Computed density of states near the Fermi level and maximum atomic spin moment in a set of point defects in crystals that contain oxygen

Listed here are 13 point defects in crystals that contain oxygen together with their density of states near the Fermi level and maximum atomic spin moment. The values were computed with WC in SIESTA. The crystal structures had been relaxed beforehand with a different method, r2SCAN.

```
crystal    crystal structure                                     defect  DOS within 0.4 eV of the Fermi level (states/eV per atom)  max. spin moment of an atom (μB)
LiNiP2O7                  C2  O vacancy (site 3 of 4), cell of 32 atoms                                                       0.21                             1.618
Ba2NbFeO6             P4/mmm          Cu interstitial, cell of 31 atoms                                                       0.23                             3.590
TiVO4                P-42_1m                 Bi-doped, cell of 24 atoms                                                       0.28                             0.909
Ba2AlOsO6              Fm-3m                 La-doped, cell of 30 atoms                                                       0.33                             1.462
CaRuPb2O6                R-3        Ca-on-Pb antisite, cell of 30 atoms                                                       0.36                             1.389
TiV3O8                  Cmmm                 Cl-doped, cell of 24 atoms                                                       0.37                             1.204
CoPtO2                  R-3m                                   14.3% Ni                                                       0.38                             1.011
LaNiO3                  R-3c                  Y-doped, cell of 40 atoms                                                       0.38                             0.409
VO2                     Pnma                 Bi-doped, cell of 24 atoms                                                       0.44                             1.108
Cr2NiO4               spinel           O interstitial, cell of 29 atoms                                                       0.45                             2.638
TaNb2VO8                Cmm2  O vacancy (site 2 of 4), cell of 23 atoms                                                       0.53                             2.248
SrRuO3                  Imma                  F-doped, cell of 30 atoms                                                       0.54                             1.198
RuO2                    Pa-3                 Cr-doped, cell of 24 atoms                                                       0.57                             2.293
```

Of all entries, Cr-doped RuO2 has the highest density of states near the Fermi level (0.57 states/eV per atom) and the O vacancy in LiNiP2O7 the lowest (0.21 states/eV per atom). Within this set, the maximum atomic spin moment gives no clear indication of the density of states near the Fermi level. Although Cl-doped TiV3O8 and F-doped SrRuO3 are close in maximum atomic spin moment, at 1.204 μB and 1.198 μB, their density of states near the Fermi level is 0.37 states/eV per atom and 0.54 states/eV per atom respectively.